## Computed effective hole mass and band gap of crystals of four elements

All 9 crystals of four elements in the table were run through Quantum ESPRESSO 7.5 with PBEsol to obtain their effective hole mass and band gap.

| crystal | structure | hole mass (mₑ) | band gap (eV) |
|---|---|---|---|
| SrHfSi3O9 | P-6c2 | 2.827 | 4.806 |
| NaInW2O8 | P2 | 2.520 | 2.999 |
| Ca2ZrTiO6 | Fm-3m | 1.213 | 2.476 |
| ZrHfPb2O6 | I4mm | 0.564 | 2.163 |
| Li2La2Ti3O10 | I4/mmm | 1.452 | 2.118 |
| CsRbPb2Br6 | P4/mmm | 0.135 | 1.415 |
| AlGaAsN | I2_12_12_1 | 1.692 | 1.054 |
| Al4In3As4P3 | R3m | 0.224 | 0.774 |
| Ga6SbAsP4 | Pm | 0.155 | 0.446 |

The largest band gap in the table belongs to SrHfSi3O9 (4.806 eV), the smallest band gap to Ga6SbAsP4 (0.446 eV). Sorting by band gap roughly sorts by effective hole mass as well, with a larger band gap usually meaning a larger effective hole mass. An exception is ZrHfPb2O6 against AlGaAsN. Its band gap is larger (2.163 eV against 1.054 eV), yet its effective hole mass is smaller (0.564 mₑ against 1.692 mₑ). Also off the trend are CsRbPb2Br6 and Al4In3As4P3. The band gap of CsRbPb2Br6 is larger (1.415 eV against 0.774 eV), while its effective hole mass is smaller than that of Al4In3As4P3 (0.135 mₑ against 0.224 mₑ). Those that contain oxygen, 5 in number, average a band gap of 2.912 eV. For the other crystals the mean is 0.922 eV.